# Results for films with (100) faces: work function and density of states near the Fermi level

Calculated values of work function and density of states near the Fermi level are reported here for 13 films with (100) faces. All calculations used PBE as implemented in GPAW. The geometries were taken from a previous relaxation with PBEsol.

```
crystal	crystal structure	film	work function (eV)	DOS within 0.2 eV of the Fermi level (states/eV per atom)
ZrTiSi2Ge2(100)	C2	6.6 Å	4.08	0.565
CoIr2(100)	Immm	5.3 Å	4.89	1.423
NbGeSb(100)	P4/nmm	3.7 Å	4.22	1.007
Hf2GaSi(100)	Pmn2_1	7.4 Å	4.03	0.601
VS2(100)	rutile	17.0 Å	5.69	0.818
BiAs(100)	–	11 Å, As at the surface	4.05	0.131
TaVP2(100)	Imm2	6.4 Å	4.76	0.793
Si2C(100)	Imma	7.7 Å	4.41	0.291
V2W5Si5Ge3(100)	–	8 Å, V at the surface	4.46	0.679
Li4Mg(100)	C2/m	20.5 Å	3.07	0.535
CoReB(100)	–	8 Å, Co at the surface	5.29	0.845
Al2NiPt(100)	P2_1	4.7 Å	4.62	0.556
HfSi2(100)	Fddd	6.3 Å	3.82	0.553
```

Work function and density of states near the Fermi level tend to move together here. Crystals with a larger work function mostly show a higher density of states near the Fermi level. The tendency does not hold for Si2C(100) compared with Hf2GaSi(100). With work function values of 4.41 eV and 4.03 eV, their densities of states near the Fermi level are 0.291 states/eV per atom and 0.601 states/eV per atom, so the density of states near the Fermi level of Si2C(100) is lower. A second exception is TaVP2(100) against NbGeSb(100): the work function of TaVP2(100) is larger (4.76 eV against 4.22 eV), yet its density of states near the Fermi level is lower (0.793 states/eV per atom against 1.007 states/eV per atom). Of the crystals listed, 3 contain vanadium. Their mean work function is 4.97 eV, against 4.25 eV for the others. The largest work function in the table belongs to VS2(100) (5.69 eV), the smallest to Li4Mg(100) (3.07 eV).